The table lists the shear modulus, transverse speed of sound and density of 15 crystals of space group Cm that contain oxygen, as calculated with SevenNet-l3i5 in SevenNet 0.13.0.

```
crystal       shear modulus (GPa)  transverse speed of sound (km/s)  density (g/cm³)
Na4SiGeS5O                  10.53                             2.195              2.2
Na4SiGeSO5                  21.50                             2.835              2.7
Na4SiGeO6                   29.84                             3.217              2.9
Mg2TiSiO6                   50.50                             3.943              3.2
Y2VGaO7                     36.56                             2.970              4.1
ScAlGaInO6                  62.97                             3.619              4.8
Mg2TiSn3O10                 57.48                             3.438              4.9
In2SiGeO7                   50.49                             3.124              5.2
BaPbSO5                     12.56                             1.537              5.3
Zn4CdGeO6                   22.50                             2.027              5.5
La4SeS3O4                   33.81                             2.479              5.5
BaSr2CdFe2O6                42.10                             2.733              5.6
Zn4CdSnO6                   20.26                             1.871              5.8
MgZn4HgO6                   30.06                             2.226              6.1
Hf2TiNbO8                   41.30                             2.536              6.4
```

Mg2TiSiO6 shows the highest transverse speed of sound of the table and BaPbSO5 the lowest. Where the shear modulus is higher, the transverse speed of sound is usually higher too. An exception is seen for BaSr2CdFe2O6 and Na4SiGeO6: BaSr2CdFe2O6 has the higher shear modulus of the two (42.10 GPa against 29.84 GPa), yet its transverse speed of sound is lower (2.733 km/s against 3.217 km/s). Calculations of this kind do not establish that every one of these crystals can be made. Some of them exist only on paper.